**Elastic constant C33 and minimum optical phonon frequency across a set of crystals that contain magnesium**

The 9 crystals that contain magnesium in the following table are characterised by their elastic constant C33 and minimum optical phonon frequency, each value being the result of a calculation with SevenNet-l3i5+D3(BJ) in SevenNet.

| crystal | structure | C33 (GPa) | min. optical phonon at Γ (cm⁻¹) |
|---|---|---|---|
| Mg3Zn2O5 | R-3m | 293.5 | 98 |
| MgGeO3 | P4mm | 155.6 | 55 |
| Mg2CdHg2S5 | I-4m2 | 63.4 | 23 |
| MgZnSe2 | P3m1 | 95.0 | 44 |
| MgS | P6_3mc | 90.3 | 44 |
| Mg2PI | R3m | 59.3 | 24 |
| MgZn2Cd3Te6 | P3m1 | 76.2 | 17 |
| MgHgTeSe | R3m | 63.2 | 27 |
| MgZn3CdO5 | R3m | 224.8 | 38 |

Of the crystals listed, Mg3Zn2O5 has the highest minimum optical phonon frequency, 98 cm⁻¹, and MgZn2Cd3Te6 the lowest, at 17 cm⁻¹. Comparing the minimum optical phonon frequency with the elastic constant C33, one finds that the two mostly rise together, a higher minimum optical phonon frequency going with a higher elastic constant C33 in most of the table.

The tendency does not hold everywhere. Compared with MgZn2Cd3Te6, Mg2PI has the higher minimum optical phonon frequency (24 cm⁻¹ against 17 cm⁻¹) but an elastic constant C33 that is lower, 59.3 GPa against 76.2 GPa. The 3 crystals that contain oxygen have a mean minimum optical phonon frequency of 64 cm⁻¹, whereas the others average 30 cm⁻¹.